Maximum atomic spin moments in a set of crystals that contain sulfur

For 11 crystals that contain sulfur, I computed the maximum atomic spin moments with Quantum ESPRESSO at the LDA level, and the results are collected in the following table. I took the structures from an earlier relaxation with PBE+D3(BJ). The mean atomic mass in the table is not a result of the calculations but follows from the chemical formula.

| crystal | structure | mean atomic mass (u) | max. spin moment of an atom (μB) |
|---|---|---|---|
| ReTeS | P-6m2 | 115.29 | 0.000 |
| VMoTe2SeS | P3m1 | 85.52 | 0.529 |
| ReWMo2S8 | P3m1 | 68.20 | 0.000 |
| TaReMo2S8 | P3m1 | 67.96 | 0.115 |
| V3WSe4S4 | P-6m2 | 65.07 | 0.478 |
| ReMo3S8 | P-6m2 | 60.88 | 0.001 |
| VSeS | P-3m1 | 53.99 | 0.457 |
| Nb3MoS8 | P-6m2 | 52.60 | 0.000 |
| VSnS4 | P-3m1 | 49.65 | 0.983 |
| VMoS4 | P-6m2 | 45.86 | 0.001 |
| TiPS3 | R-3 | 35.00 | 0.302 |

Averaged over the 5 crystals that contain vanadium, the maximum atomic spin moment is 0.490 μB. For the rest of the table, the mean is 0.070 μB. In this table, the mean atomic mass and the maximum atomic spin moment show no clear relation to each other.